# Minimum direct gap, effective hole mass and effective electron mass of crystals that contain carbon

Here we collect 17 crystals that contain carbon together with their minimum direct gap, effective hole mass and effective electron mass. Every value was calculated with r2SCAN, using GPAW.

| crystal | minimum direct gap (eV) | hole mass (mₑ) | electron mass (mₑ) |
|---|---|---|---|
| CaCN2 (R-3m) | 4.9 | 0.880 | 0.6 |
| Tl2CO3 (C2/m) | 2.9 | 2.291 | 0.5 |
| Ti3SiC4 (P-43m) | 1.0 | 1.325 | 0.8 |
| Si3SnC2 (P321) | 1.6 | 0.317 | 0.4 |
| CaP2C (R-3m) | 1.1 | 0.281 | 0.8 |
| ZrSi3C4 (P3m1) | 1.4 | 2.092 | 1.2 |
| Tl2CO3 (P6_3/mcm) | 1.3 | 0.395 | 0.4 |
| Y3C2I (P-3m1) | 0.6 | 0.498 | 0.4 |
| Zr3Si5C8 (P-4) | 0.7 | 0.817 | 0.5 |
| Hf3Si5C8 (P-4) | 0.8 | 0.889 | 0.5 |
| Sc2H2C (I-4m2) | 1.8 | 0.616 | 1.9 |
| Si4SnC5 (Imm2) | 1.4 | 0.576 | 0.3 |
| Na2PdC2 (P-3m1) | 1.1 | 0.766 | 0.2 |
| CdCS3 (R-3c) | 1.7 | 0.922 | 0.5 |
| ZrSi5Ge2C4 (R3) | 1.1 | 0.414 | 0.8 |
| GeSnC2 (Cm) | 2.2 | 0.370 | 0.2 |
| Ti3Si5C8 (P-4) | 1.3 | 1.594 | 0.7 |

If we sort the crystals by minimum direct gap, their effective hole mass follows no clear pattern. The series Ti3Si5C8 1.3 eV, Zr3Si5C8 0.7 eV, Hf3Si5C8 0.8 eV differs in one element only, taken from successive rows of one group. The minimum direct gap shows no steady trend along it. The minimum direct gap is largest for CaCN2, at 4.9 eV, and smallest for Y3C2I, at 0.6 eV.